What follows is a table of 15 films with (110) faces with their work function, density of states near the Fermi level and surface energy, each value calculated with PBEsol in VASP.

| crystal | crystal structure | film | work function (eV) | DOS within 0.2 eV of the Fermi level (states/eV per atom) | surface energy (J/m²) |
|---|---|---|---|---|---|
| ZnCdPt2(110) | P4/mmm | 6.1 Å | 4.787 | 0.299 | 1.56 |
| FeSi(110) | CsCl type | 17.4 Å | 5.030 | 0.329 | 1.99 |
| ZnCu(110) | CsCl type | 6.2 Å | 4.737 | 0.377 | 1.36 |
| Al2CuAg(110) | P4mm | 5.9 Å | 4.453 | 0.383 | 1.21 |
| ScH2(110) | fluorite | 5.0 Å | 2.324 | 0.424 | 1.45 |
| MnCoB4(110) | Pmm2 | 7.1 Å | 5.248 | 0.426 | 2.66 |
| AlCu2Ag2(110) | I4mm | 4.2 Å | 4.613 | 0.475 | 1.27 |
| Al2CuIr(110) | Cmme | 4.3 Å | 4.739 | 0.564 | 1.81 |
| ScInCu2(110) | Heusler | 6.7 Å | 4.172 | 0.638 | 1.49 |
| TaWMo(110) | I4mm | 11.2 Å | 4.704 | 0.710 | 3.26 |
| VNiPt(110) | Pmmm | 6.4 Å | 5.117 | 0.815 | 2.31 |
| AlCo(110) | CsCl type | 6.0 Å | 4.901 | 0.861 | 2.46 |
| ScZn(110) | CsCl type | 11.7 Å | 3.915 | 1.035 | 1.46 |
| Cr2In(110) | I4/mmm | 6.4 Å | 4.678 | 1.111 | 1.75 |
| YHg(110) | CsCl type | 10.4 Å | 3.617 | 1.307 | 1.04 |

The surface energy and the work function broadly go together here, so that a higher surface energy usually comes with a larger work function. TaWMo(110) and FeSi(110) go against the trend. With a surface energy of 3.26 J/m², TaWMo(110) lies above FeSi(110) at 1.99 J/m², while its work function is smaller, at 4.704 eV against 5.030 eV. If you separate out the 5 crystals that contain copper, their mean surface energy is 1.43 J/m², against 1.99 J/m² for the remaining ones. Although the surface energy of ScH2(110) (1.45 J/m²) is close to that of ScZn(110) (1.46 J/m²), the two crystals are quite far apart in work function, with 2.324 eV against 3.915 eV.